**Results on ionisation energy and band gap for films that contain aluminium**

Calculations with VASP at the HSEsol level have now been completed for 12 films that contain aluminium, and the table gives their ionisation energy and band gap. These results rest on structures relaxed earlier with PBE.

| crystal | crystal structure | film | ionisation energy (eV) | band gap (eV) |
|---|---|---|---|---|
| ScAlGaN3(11-20) | P3m1 | 9.2 Å | 5.1 | 2.102 |
| Sc2AlInN4(11-20) | P3m1 | 8.7 Å | 5.1 | 2.405 |
| AlGa2Sb3(100) | Imm2 | 6.6 Å | 5.2 | 0.677 |
| Al4SbAs2P(11-20) | R3m | 10.2 Å | 5.5 | 1.073 |
| AlInSbP(11-20) | P3m1 | 8.6 Å | 5.6 | 1.832 |
| AlIn2AsP2(11-20) | P3m1 | 6.2 Å | 5.8 | 1.263 |
| Al2PN(11-20) | P3m1 | 7.0 Å | 5.8 | 2.332 |
| AlB2N3(100) | Imm2 | 6.8 Å | 6.5 | 3.524 |
| AlGaPN(11-20) | R3m | 3.5 Å | 6.5 | 3.367 |
| AlN(10-10) | wurtzite | 13.6 Å | 6.6 | 3.866 |
| Al2S3(10-11) | R-3c | 7.5 Å | 7.5 | 3.611 |
| Al2O3(10-11) | R-3c | 6.0 Å | 9.5 | 6.508 |

Crystals with a higher ionisation energy mostly have a larger band gap as well, though not in every case. Against this trend, AlIn2AsP2(11-20) has a higher ionisation energy than Sc2AlInN4(11-20) (5.8 eV and 5.1 eV), but its band gap of 1.263 eV is smaller than the 2.405 eV of Sc2AlInN4(11-20).